This table gives the mean nearest-neighbour distance and surface energy of 7 films with (10-10) faces that contain lead. The figures were calculated, using SevenNet-0 within SevenNet.

```
crystal	crystal structure	film	mean nearest-neighbour distance (Å)	surface energy (J/m²)
Sc2Pb(10-10)	P6_3/mmc	4.4 Å	3.0517	1.096
YGaPb(10-10)	P-62m	6.6 Å	2.9482	0.747
PtPb(10-10)	NiAs type	14.9 Å	2.8229	0.472
RhPb(10-10)	P6/mmm	16.4 Å	2.7799	1.029
CdPb2SeS2(10-10)	P-3m1	14.2 Å	2.7567	0.268
SiPb(10-10)	wurtzite	3.8 Å	2.7151	0.408
Ca2PbF6(10-10)	P-3m1	3.5 Å	2.2506	0.421
```

For the surface energy, the extremes are Sc2Pb(10-10) (1.096 J/m²) and CdPb2SeS2(10-10) (0.268 J/m²), the former being the highest and the latter the lowest. The mean nearest-neighbour distance and the surface energy tend to rise together: a larger mean nearest-neighbour distance mostly goes with a higher surface energy.

The trend does not hold for CdPb2SeS2(10-10) and Ca2PbF6(10-10). Although the mean nearest-neighbour distance of CdPb2SeS2(10-10) is larger (2.7567 Å against 2.2506 Å), its surface energy of 0.268 J/m² is lower than the 0.421 J/m² of Ca2PbF6(10-10). Compare RhPb(10-10) and CdPb2SeS2(10-10): their mean nearest-neighbour distances are almost equal, at 2.7799 Å and 2.7567 Å, whereas their surface energies differ markedly, at 1.029 J/m² and 0.268 J/m².